### Formation energy and volume per atom across crystals that contain boron

For 13 crystals that contain boron, we calculated the formation energy and volume per atom. The calculations used PBEsol and were carried out in VASP.

| crystal | structure | formation energy (eV/atom) | volume per atom (Å³) |
|---|---|---|---|
| In3BSb2As2 | Amm2 | 0.16 | 26.94 |
| Al2InBSb2P2 | Pmm2 | 0.02 | 22.83 |
| TaGe2B | P3m1 | 0.28 | 16.66 |
| HgGeB2C | Pmn2_1 | 0.53 | 14.51 |
| AlB2P3 | P3m1 | −0.23 | 14.16 |
| GaFe3B | Pm-3m | −0.08 | 10.80 |
| Mn2GeB | Pmn2_1 | −0.08 | 10.78 |
| Al2Ga3BN6 | Cm | −0.88 | 10.10 |
| Li3BN2 | I4_1/amd | −0.90 | 9.16 |
| B6As2PN3 | Cm | −0.19 | 9.13 |
| Cr3B4 | Immm | −0.51 | 7.78 |
| FeCoB2 | Pmn2_1 | −0.45 | 7.64 |
| Al2B3N5 | Imm2 | −1.17 | 7.56 |

The volume per atom is largest for In3BSb2As2 (26.94 Å³) and smallest for Al2B3N5 (7.56 Å³). There is a clear tendency here. The formation energy is usually higher when the volume per atom is larger. Li3BN2 and FeCoB2 go against this tendency. Li3BN2 has the larger volume per atom, 9.16 Å³ against 7.64 Å³. Yet its formation energy is lower, −0.90 eV/atom against −0.45 eV/atom. The volume per atom of Li3BN2 is 9.16 Å³, and that of B6As2PN3 is 9.13 Å³. These are nearly the same. The formation energy, −0.90 eV/atom against −0.19 eV/atom, is clearly not.